**Crystals of space group Fm-3m that contain oxygen: minimum optical phonon frequency and elastic constant C44**

Below you'll find the minimum optical phonon frequency and elastic constant C44 of 12 crystals of space group Fm-3m that contain oxygen. Everything was calculated in SIESTA at the PBEsol level.

```
crystal      min. optical phonon at Γ (cm⁻¹)  C44 (GPa)
TiSnPb2O6                            -131.38         68
Ba2TiPbO6                             -54.02         83
Ba2YTaO6                              -84.40         71
BaGe2PbO6                              65.92        141
SrZr2PbO6                            -176.44         74
Ca2TaAlO6                            -186.53        114
SrHf2PbO6                            -155.00         82
Cs2TaNbO6                            -265.29        120
Na6Se2ClO8F                            60.22         26
BaSrZr2O6                            -141.52         83
Ba2TaAlO6                             142.24        138
Ba2YBiO6                             -124.10         61
```

There's no obvious trend connecting elastic constant C44 with minimum optical phonon frequency in these data. Ba2TaAlO6 has the highest minimum optical phonon frequency here, 142.24 cm⁻¹. At the other end is Cs2TaNbO6, with -265.29 cm⁻¹.

The convention in the table is simple: imaginary frequencies are shown as negative values. One of those is enough to say the structure isn't stable in this arrangement.